**Computed values for point defects in crystals that contain bromine: gap between filled and empty levels and outward shift of the neighbours**

Below are the gap between filled and empty levels and outward shift of the neighbours of 9 point defects in crystals that contain bromine. All values come from calculations with rev-vdW-DF2 in VASP 6.6.1.

```
crystal	crystal structure	defect	gap between filled and empty levels (eV)	mean outward shift of neighbours (Å)
GeIBr	P3m1	I-on-Ge antisite, cell of 27 atoms	0.000	0.35
BiBrO	P4/nmm	Bi vacancy, cell of 23 atoms	0.000	0.23
FeBr3	R-3	Fe vacancy, cell of 31 atoms	0.025	0.12
CrBr3	R-3	Cr vacancy, cell of 31 atoms	0.054	0.06
PbBr2	P6_3mc	Br-on-Pb antisite, cell of 24 atoms	0.201	0.05
NiIBr	R3m	I-on-Br antisite, cell of 24 atoms	0.105	0.04
CrBrO	Pmmn	Br vacancy, cell of 23 atoms	0.430	0.01
BeBr2	Ibam	Br vacancy, cell of 29 atoms	1.404	-0.01
CdPbBr4	P2/m	Cd-on-Pb antisite, cell of 24 atoms	2.482	-0.21
```

There is a general trend in the table. When the gap between filled and empty levels is larger, the outward shift of the neighbours is in most cases smaller. Compare the Br-on-Pb antisite in PbBr2 with the I-on-Br antisite in NiIBr: the gap between filled and empty levels is larger for the Br-on-Pb antisite in PbBr2 (0.201 eV) than for the I-on-Br antisite in NiIBr (0.105 eV), while the outward shift of the neighbours of the Br-on-Pb antisite in PbBr2 (0.05 Å) is larger than that of the I-on-Br antisite in NiIBr (0.04 Å). This is an exception to the tendency.